The table below lists the calculated surface energy and mean nearest-neighbour distance of 12 films with (11-20) faces. All values were obtained with PET-OMat-S in UPET 0.3.1.

```
crystal           crystal structure    film  surface energy (J/m²)  mean nearest-neighbour distance (Å)
Na6SiTe(11-20)                P-6m2   5.3 Å                    0.2                                3.006
CdPbTe2(11-20)                 R-3m   6.7 Å                    0.3                                2.937
Cd2SeS(11-20)                  R-3m   3.9 Å                    0.3                                2.542
GaIn4P5(11-20)                  R3m   6.1 Å                    0.6                                2.498
Ga3Sb2P(11-20)                 P3m1   4.2 Å                    0.4                                2.483
Pt2Si3(11-20)              P6_3/mmc   5.9 Å                    1.1                                2.406
Zr2Hf2C3N(11-20)               R-3m   4.9 Å                    3.3                                2.237
NbN(11-20)                  WC type  14.8 Å                    2.7                                2.193
LaYO3(11-20)                   P3m1   3.8 Å                    0.9                                2.173
Nb2C(11-20)               CdI2 type  12.5 Å                    2.9                                2.158
Ti4AlCoN2(11-20)              P-6m2   4.4 Å                    2.2                                2.128
GaAlN2(11-20)                   R3m   7.9 Å                    2.0                                1.872
```

The table points to an inverse tendency: the mean nearest-neighbour distance mostly declines as the surface energy grows. One departure from the rule concerns Zr2Hf2C3N(11-20) and GaAlN2(11-20). Although Zr2Hf2C3N(11-20) has the higher surface energy (3.3 J/m², compared with 2.0 J/m²), its mean nearest-neighbour distance of 2.237 Å is larger than the 1.872 Å of GaAlN2(11-20). The mean nearest-neighbour distance ranges from 1.872 Å for GaAlN2(11-20) to 3.006 Å for Na6SiTe(11-20).